### Crystals of space group P6_3mc compared by minimum direct gap and elastic constant C11

Below are 6 crystals of space group P6_3mc. The minimum direct gap and elastic constant C11 shown for them are r2SCAN+rVV10 results from VASP.

\begin{tabular}{lrr}
\hline
crystal & minimum direct gap (eV) & C11 (GPa) \\
\hline
PtS2 & 1.256 & 188.5 \\
TiS2 & 0.615 & 156.7 \\
ZrS2 & 1.834 & 141.1 \\
PbS2 & 0.544 & 98.7 \\
SnSe & 0.194 & 78.5 \\
PbSe & 0.198 & 53.1 \\
\hline
\end{tabular}

- Put the elastic constant C11 next to the minimum direct gap. Where the elastic constant C11 is higher, the minimum direct gap is mostly larger as well.
- Compare PtS2 with ZrS2. The elastic constant C11 is 188.5 GPa for PtS2 and 141.1 GPa for ZrS2. The minimum direct gap is 1.256 eV for PtS2 and 1.834 eV for ZrS2. So here the trend breaks, since the minimum direct gap of PtS2 is smaller.
- PtS2 has the highest elastic constant C11 here, 188.5 GPa. PbSe has the lowest, 53.1 GPa.